**Calculated density of states near the Fermi level, density and volume per atom for crystals of space group P-62m**

Here are the density of states near the Fermi level, density and volume per atom for 12 crystals of space group P-62m. All values were calculated with LDA, using Quantum ESPRESSO 7.5.

```
crystal,DOS within 0.2 eV of the Fermi level (states/eV per atom),density (g/cm³),volume per atom (Å³)
TaN,0.09,14.8,10.9
Pt6SiGe2,0.21,17.0,14.6
Pd2Ge,0.21,11.0,14.4
Zr3Al3Cu2Pt,0.49,7.7,16.2
Zr3Al3NiCu2,0.52,6.4,15.5
Zr6NiTe2,0.60,7.9,20.2
Zr6TiTe2,0.78,7.5,20.8
Zr6VTe2,0.83,7.7,20.5
Zr6FeTe2,0.83,7.9,20.0
Zr6MnTe2,1.01,7.9,20.1
CoRu2,1.14,12.0,12.0
PtRu2,1.15,16.1,13.6
```

There is a general tendency for the volume per atom to fall as the density rises, though not in every case. Zr6NiTe2 and Zr3Al3NiCu2 go against this. The density of Zr6NiTe2 is higher (7.9 g/cm³ against 6.4 g/cm³), but its volume per atom is larger than that of Zr3Al3NiCu2 (20.2 Å³ against 15.5 Å³). With an average atomic mass of 95.7 u against 60.0 u for Zr3Al3NiCu2, the atoms of Zr6NiTe2 are heavier, and that is why Zr6NiTe2 is the denser crystal even though each atom has more room. On average, the volume per atom is 20.3 Å³ for the 5 crystals that contain tellurium and 13.9 Å³ for the remaining ones.

LDA usually gives volumes slightly smaller than measured, and so densities that are slightly too high.